**Electron affinity, band gap and ionisation energy across films that contain oxygen**

This entry covers 7 films that contain oxygen. Their electron affinity, band gap and ionisation energy come from PBE calculations run in VASP 6.6.1. All calculations start from structures that had already been relaxed with PBEsol.

| crystal | crystal structure | film | electron affinity (eV) | band gap (eV) | ionisation energy (eV) |
|---|---|---|---|---|---|
| Al2O3(11-20) | R-3c | 7.2 Å | 3.7 | 3.25 | 6.92 |
| SiGeO4(010) | Pmn2_1 | 17.3 Å | 5.2 | 3.07 | 8.29 |
| SiO2(010) | Pna2_1 | 7.1 Å | 4.3 | 3.64 | 7.97 |
| LiNbO3(11-20) | R3c | 5.1 Å | 2.8 | 3.55 | 6.31 |
| ScPO4(110) | I4_1/amd | 7.0 Å | 3.6 | 4.19 | 7.79 |
| ZrO2(100) | – | 10 Å, O at the surface | 3.7 | 3.58 | 7.29 |
| Sc2O3(0001) | P-3m1 | 22.2 Å | 3.2 | 3.64 | 6.81 |

Looking at the ionisation energy, LiNbO3(11-20) is at the low end of the table with 6.31 eV and SiGeO4(010) at the high end with 8.29 eV. A higher ionisation energy tends to come with a larger electron affinity in this table. ScPO4(110) and Al2O3(11-20) go against this: ScPO4(110) has an ionisation energy of 7.79 eV and Al2O3(11-20) one of 6.92 eV, but the electron affinity is 3.6 eV for ScPO4(110) and 3.7 eV for Al2O3(11-20), so that of ScPO4(110) is smaller.